Films that contain arsenic: ionisation energy and electron affinity

This table gives calculated values of the ionisation energy and electron affinity for 10 films that contain arsenic. All calculations were carried out with PBEsol in SIESTA. Each crystal structure was first relaxed with PBE, and the calculations were then performed on the relaxed structures.

```
crystal            crystal structure    film  ionisation energy (eV)  electron affinity (eV)
AlIn2As2N(100)                  Imm2   7.7 Å                    4.76                     4.6
TlAs(110)                zinc blende  13.5 Å                    4.58                     4.5
AlIn2Sb2As(11-20)               P3m1   4.5 Å                    4.97                     3.6
Al2In3As4P(11-20)                R3m   6.3 Å                    5.12                     4.6
Ga3InAs4(010)                     Cm   8.3 Å                    5.11                     3.8
Ga4As3P(11-20)                   R3m   6.0 Å                    5.07                     4.7
TaNbAsP(010)                    Imm2   3.4 Å                    4.86                     4.7
In5AsP4(100)                    Imm2   8.5 Å                    5.08                     3.8
HgAs2O6(11-20)                 P-31m   9.9 Å                    7.04                     5.2
AlGaAsN(11-20)                  P3m1   3.6 Å                    5.44                     3.2
```

Of the crystals in the table, HgAs2O6(11-20) has the highest ionisation energy (7.04 eV) and TlAs(110) the lowest ionisation energy (4.58 eV). The electron affinity and the ionisation energy do not appear to be related in any clear way for these crystals.